**Computed densities of states near the Fermi level of crystals of four elements**

Calculations with r2SCAN+rVV10, run in VASP, gave the densities of states near the Fermi level of 18 crystals of four elements, which are listed in the table. The geometries came from an earlier relaxation with PBE+D3(BJ). No calculation was needed for the mean atomic mass, which followed from the formula.

```
crystal            DOS within 0.2 eV of the Fermi level (states/eV per atom)  mean atomic mass (u)
Ta2NbTe4Se2 (Cm)                                                       0.317                   125
TaSbAs2I2 (P-6m2)                                                      0.734                   118
ReWTe2S2 (Pm)                                                          0.412                   115
TaReTe2S2 (P3m1)                                                       0.815                   114
GaAuSb2Se5 (P3m1)                                                      0.200                   101
HfTiPtSe6 (P3m1)                                                       0.172                    99
WMoI2N2 (P-6m2)                                                        0.428                    94
TaMoSe3S (P3m1)                                                        0.418                    91
GaAgSb2Se5 (P3m1)                                                      0.212                    91
WSnTeS3 (P3m1)                                                         0.122                    88
TaSbAs2Cl2 (P3m1)                                                      0.745                    87
GaCuSb2Se5 (P3m1)                                                      0.189                    86
VBiP2Br2 (P-6m2)                                                       0.475                    80
ReMoP2Cl2 (Cm)                                                         0.431                    69
ScNbSe2S2 (P3m1)                                                       0.895                    60
CoAg2GeO4 (P-3m1)                                                      0.303                    51
Ga2B2PN3 (P3m1)                                                        0.211                    29
AlGaB2N4 (P3m1)                                                        0.329                    22
```

The density of states near the Fermi level ranged from 0.122 states/eV per atom for WSnTeS3 to 0.895 states/eV per atom for ScNbSe2S2, so these two crystals had the lowest and the highest density of states near the Fermi level in the set. Comparing the mean atomic mass with the density of states near the Fermi level gave no clear pattern for the crystals in the table.